# Calculated density of states near the Fermi level, maximum atomic spin moment and work function of films that contain palladium

I calculated the density of states near the Fermi level, maximum atomic spin moment and work function of 12 films that contain palladium with PBEsol, using VASP, and the values are collected below.

\begin{tabular}{lrrrrr}
\hline
crystal & crystal structure & film & DOS within 0.2 eV of the Fermi level (states/eV per atom) & max. spin moment of an atom (μB) & work function (eV) \\
\hline
MnFePdSi(110) & – & 8 Å, Fe at the surface & 0.722 & 3.623 & 4.75 \\
CoPd(100) & – & 8 Å, Pd at the surface & 1.097 & 2.046 & 4.60 \\
Mn4Fe9Pd2(001) & – & 13 Å, Pd at the surface & 1.171 & 2.789 & 4.65 \\
Co3Pd2(001) & – & 8 Å, Pd at the surface & 1.179 & 1.943 & 4.51 \\
CoNiPd(11-20) & – & 8 Å, Pd at the surface & 1.224 & 1.980 & 4.63 \\
Co3Pd(100) & Imm2 & 6.4 Å & 1.275 & 1.979 & 4.59 \\
Co4PdIr(110) & – & 7 Å, Ir at the surface & 1.296 & 1.839 & 5.11 \\
Ni3AuPd(100) & – & 7 Å, Au at the surface & 1.669 & 0.729 & 5.12 \\
NiPd(10-10) & R-3m & 5.4 Å & 1.685 & 0.897 & 4.90 \\
Ni5Pd(100) & C2/m & 3.8 Å & 1.780 & 0.831 & 4.54 \\
Ni4Pd(10-11) & R-3m & 4.4 Å & 1.819 & 0.846 & 4.97 \\
Ni2Pd(11-20) & P-3m1 & 5.2 Å & 1.881 & 0.847 & 4.74 \\
\hline
\end{tabular}

MnFePdSi(110) has the largest maximum atomic spin moment in the table (3.623 μB), and Ni3AuPd(100) has the smallest maximum atomic spin moment (0.729 μB). In general, where the density of states near the Fermi level is higher, the maximum atomic spin moment tends to be smaller.

Compared with Ni3AuPd(100), Ni2Pd(11-20) has a higher density of states near the Fermi level (1.881 states/eV per atom against 1.669 states/eV per atom) and still a maximum atomic spin moment that is larger (0.847 μB against 0.729 μB). The 6 crystals that contain nickel have a mean maximum atomic spin moment of 1.022 μB, the others one of 2.370 μB.